## Calculated longitudinal speed of sound, elastic constant C44 and Debye temperature of crystals that contain gallium

Below are 7 crystals that contain gallium with their longitudinal speed of sound, elastic constant C44 and Debye temperature. The values come from RPBE calculations run in SIESTA.

```
crystal	longitudinal speed of sound (km/s)	C44 (GPa)	elastic Debye temperature (K)
GaN (wurtzite)	6.97	79.88	583.4
Sc3GaC (Pm-3m)	7.24	78.42	569.7
GaAs (zinc blende)	4.89	50.99	327.4
GaAs (Pa-3)	4.48	39.22	313.8
GaP (wurtzite)	5.93	39.06	415.6
ScGaCu2O4 (P-3m1)	6.07	20.64	427.4
GaInCu2O4 (P-3m1)	5.15	13.84	332.9
```

Sc3GaC has the highest longitudinal speed of sound in the table, 7.24 km/s. The lowest longitudinal speed of sound belongs to GaAs (Pa-3), at 4.48 km/s. The Debye temperature mostly follows the longitudinal speed of sound. A higher longitudinal speed of sound usually comes with a higher Debye temperature. Compare Sc3GaC with GaN. With 7.24 km/s against 6.97 km/s, Sc3GaC has the higher longitudinal speed of sound. Its Debye temperature, however, is lower, at 569.7 K against 583.4 K.